# Films that contain silicon: minimum direct gap, electron affinity and ionisation energy

Below are the minimum direct gap, electron affinity and ionisation energy for 7 films that contain silicon. All values were calculated with vdW-DF-cx using SIESTA 5.4.2. Before these calculations, the structures had been relaxed with another method, PBE.

| crystal | crystal structure | film | minimum direct gap (eV) | electron affinity (eV) | ionisation energy (eV) |
|---|---|---|---|---|---|
| Y2Si2O7(110) | C2/m | 10.8 Å | 4.33 | 1.872 | 6.20 |
| SiGe(100) | Pmma | 4.0 Å, H-capped | 2.28 | 2.850 | 5.08 |
| Si2Ge(001) | C2/m | 3.8 Å, H-capped | 2.03 | 3.017 | 5.00 |
| Al4SiC2(11-20) | R-3m | 7.1 Å | 0.56 | 3.791 | 4.07 |
| Si2N2O(010) | Cmc2_1 | 5.5 Å | 2.65 | 3.906 | 6.43 |
| ZnSiN2(11-20) | R3m | 9.2 Å | 1.20 | 4.142 | 5.35 |
| SiGeO4(001) | P2_1/c | 7.1 Å | 2.91 | 4.216 | 7.13 |

Looking at the ionisation energy column, the highest value belongs to SiGeO4(001) (7.13 eV) and the lowest to Al4SiC2(11-20) (4.07 eV). In most cases, a crystal with a higher ionisation energy also has a larger minimum direct gap. Against this tendency, Si2N2O(010) has a higher ionisation energy than Y2Si2O7(110) (6.43 eV against 6.20 eV) and still a smaller minimum direct gap (2.65 eV against 4.33 eV). Averaged over the 3 crystals that contain oxygen, the ionisation energy is 6.59 eV, compared with 4.88 eV for the rest.